# Computed formation energy, Fermi velocity and mean nearest-neighbour distance for crystals of two elements

Using VASP 6.6.1 and PBEsol, we obtained the formation energy, Fermi velocity and mean nearest-neighbour distance of 18 crystals of two elements, listed in the table that follows. The mean atomic mass listed alongside is simply derived from each formula.

```
crystal	structure	mean atomic mass (u)	formation energy (eV/atom)	mean Fermi velocity (×10⁵ m/s)	mean nearest-neighbour distance (Å)
PtSb	zinc blende	158	-0.06	8.098	2.566
In2Au	CdI2 type	142	-0.12	11.241	2.817
ReMo2	Fmmm	126	0.07	6.519	2.690
TiPt	P2_1/m	121	-0.95	3.518	2.676
NiSn2	P-3m1	99	-0.11	9.050	2.576
Zn3Au	Fm-3m	98	-0.09	14.251	2.674
CoAg3	Pmmm	96	0.31	2.778	2.718
ZrMo	CsCl type	94	0.06	4.655	2.858
CdCu	P4/mmm	88	0.05	13.836	2.719
CoAg	P4/nmm	83	0.23	3.839	2.524
CuRu	CsCl type	82	0.46	3.936	2.525
Cu3Pd	Pmmm	74	-0.07	7.753	2.530
Ni3Sn	I4/mmm	74	-0.21	4.036	2.577
SiSn	CsCl type	73	0.38	13.620	2.990
Mn3Pd	Imm2	68	0.13	2.521	2.444
CoCu3	Pmmm	62	0.13	3.057	2.454
Fe2Ni	I4/mmm	57	0.00	3.611	2.442
Ca3Ga	Fm-3m	47	-0.13	3.769	3.358
```

The formation energy is highest for CuRu (0.46 eV/atom) and lowest for TiPt (-0.95 eV/atom). Comparing the formation energy with the mean atomic mass, no clear trend emerges across these crystals.